The table lists the minimum direct gap and mean nearest-neighbour distance of 9 single layers. All values were calculated with PBEsol in CP2K.

\begin{tabular}{lrr}
\hline
crystal & minimum direct gap (eV) & mean nearest-neighbour distance (Å) \\
\hline
AlN & 4.14 & 1.8039 \\
SnO & 3.03 & 2.2737 \\
AlP & 2.54 & 2.2738 \\
GeSnO2 & 2.42 & 2.1547 \\
AlAs & 2.12 & 2.3633 \\
Sc2PbTe4 & 1.24 & 2.9579 \\
WTeO & 0.72 & 2.2384 \\
PbP & 0.67 & 2.6675 \\
ZnGeI6 & 0.30 & 2.8005 \\
\hline
\end{tabular}

The mean nearest-neighbour distance of Sc2PbTe4 is the largest in this set, at 2.9579 Å. At the other end, AlN has a mean nearest-neighbour distance of 1.8039 Å. In this table, the mean nearest-neighbour distance mostly falls as the minimum direct gap rises. A few crystals may depart from this. An example against the trend is SnO. Its minimum direct gap of 3.03 eV exceeds the 2.42 eV of GeSnO2. Its mean nearest-neighbour distance of 2.2737 Å is nonetheless larger than that of GeSnO2, which is 2.1547 Å.